# Computed mean nearest-neighbour distance, density and formation energy across crystals of two elements

Here are calculated values for 9 crystals of two elements, covering mean nearest-neighbour distance, density and formation energy, obtained with PET-MAD-S 1.6 using UPET. Unlike the other columns, the mean atomic mass is simply worked out from the formula.

```
crystal    structure  mean nearest-neighbour distance (Å)  density (g/cm³)  mean atomic mass (u)  formation energy (eV/atom)
Al2Ga           Cmcm                                 2.81            4.220                 41.23                       0.058
Li5Sn7          I4mm                                 2.80            5.304                 72.14                      -0.150
NbW3          P4/mmm                                 2.77           16.283                161.11                      -0.034
Ag3Sn           Imm2                                 2.92            9.680                110.58                       0.042
ZrH         P4_2/mmc                                 2.05            5.820                 46.12                      -0.471
CuBr     zinc blende                                 2.45            5.290                 71.72                      -0.423
ZnP2          P2_1/c                                 2.24            3.592                 42.44                      -0.341
MoP        NiAs type                                 2.45            7.364                 63.46                      -0.664
SrC2          I4/mmm                                 1.76            3.232                 37.21                      -0.204
```

Of all the entries, Al2Ga shows the highest formation energy (0.058 eV/atom) and MoP the lowest (-0.664 eV/atom). Crystals with a larger mean nearest-neighbour distance tend to have a higher formation energy as well, though the trend is not strict. This does not hold for MoP and SrC2: the mean nearest-neighbour distance of MoP is larger (2.45 Å compared with 1.76 Å), but its formation energy is lower, -0.664 eV/atom against -0.204 eV/atom.